### Table of elastic constant C44, elastic constant C13 and transverse speed of sound for a set of crystals of space group P-6m2

We ran MACE-MPA-0 calculations in MACE for 19 crystals of space group P-6m2. The table gives the resulting elastic constant C44, elastic constant C13 and transverse speed of sound for each of them.

| crystal | C44 (GPa) | C13 (GPa) | transverse speed of sound (km/s) |
|---|---|---|---|
| VWN2 | 132.7 | 184.80 | 3.63 |
| PtRu7 | 149.0 | 183.67 | 3.71 |
| LiCo6B4 | 121.1 | 162.35 | 3.81 |
| ScCo4Si | 67.2 | 125.29 | 3.16 |
| Au2PtIr | 17.0 | 124.60 | 1.45 |
| HfCo6Si2Ge4 | 75.2 | 104.09 | 3.27 |
| MgZnO2 | 82.3 | 100.28 | 3.29 |
| ScAlIn2O6 | 81.1 | 99.75 | 3.58 |
| Ti4AlAsC2 | 105.5 | 97.92 | 4.27 |
| ScAlGa2O6 | 78.7 | 83.22 | 3.48 |
| Mn6CoMo | 34.2 | 71.42 | 2.29 |
| AlGaAg2O4 | 29.1 | 67.04 | 3.08 |
| TiAl6Co | 54.7 | 58.33 | 3.77 |
| Fe4Sb2TeSe | 48.2 | 53.76 | 2.22 |
| NiAg9 | 23.8 | 51.57 | 1.73 |
| LaGaGe | 55.2 | 42.25 | 2.54 |
| Zr3Mn3Sn2 | 25.3 | 40.92 | 1.55 |
| Li6SeC | 18.5 | 7.85 | 2.95 |
| Mn6AuIr | 50.0 | -30.01 | 2.42 |

At the top of the range, the elastic constant C44 of PtRu7 is highest, at 149.0 GPa. At the bottom sits Au2PtIr, with 17.0 GPa. Sorting the table by transverse speed of sound shows that the elastic constant C44 mostly increases along with it, in the sense that a higher transverse speed of sound tends to go with a higher elastic constant C44. Not every crystal fits, though. TiAl6Co has a transverse speed of sound of 3.77 km/s against 3.29 km/s for MgZnO2, but its elastic constant C44, at 54.7 GPa, is lower than the 82.3 GPa of MgZnO2.

Keep in mind that these calculations say nothing about whether every crystal here can be made. Some are known only on paper.